# Mean nearest-neighbour distance, density and formation energy across crystals of space group Imm2

Table of mean nearest-neighbour distance, density and formation energy for 13 crystals of space group Imm2. The calculations were done in SIESTA 5.4.2 with LDA.

\begin{tabular}{lrrr}
\hline
crystal & mean nearest-neighbour distance (Å) & density (g/cm³) & formation energy (eV/atom) \\
\hline
Ga5As3N2 & 2.1322 & 5.802 & -0.357 \\
WMoTe3S & 2.6083 & 8.447 & -0.308 \\
Ga2InAs3 & 2.4700 & 5.488 & -0.280 \\
GaIn2As2N & 2.2454 & 6.062 & -0.166 \\
CdHg4Te5 & 2.7914 & 7.668 & -0.156 \\
TiNbMo2 & 2.6816 & 8.824 & -0.148 \\
Si3C2 & 1.9318 & 3.087 & -0.022 \\
Al4AsPN2 & 2.0949 & 2.648 & 0.082 \\
B4AsPN2 & 1.7056 & 3.047 & 0.253 \\
Si4Ge2PbC3 & 2.0360 & 5.240 & 0.274 \\
Ga4AsPN2 & 2.0968 & 4.484 & 0.394 \\
GeC & 1.8339 & 5.171 & 0.828 \\
SnC & 2.0091 & 6.286 & 1.080 \\
\hline
\end{tabular}

The formation energy runs from −0.357 eV/atom for Ga5As3N2 up to 1.080 eV/atom for SnC. On the whole, crystals with a larger mean nearest-neighbour distance have a lower formation energy, though not every pair follows this. CdHg4Te5 and Ga5As3N2 don't fit this. The mean nearest-neighbour distance of CdHg4Te5 is larger (2.7914 Å vs. 2.1322 Å), but its formation energy of −0.156 eV/atom is higher than the −0.357 eV/atom of Ga5As3N2.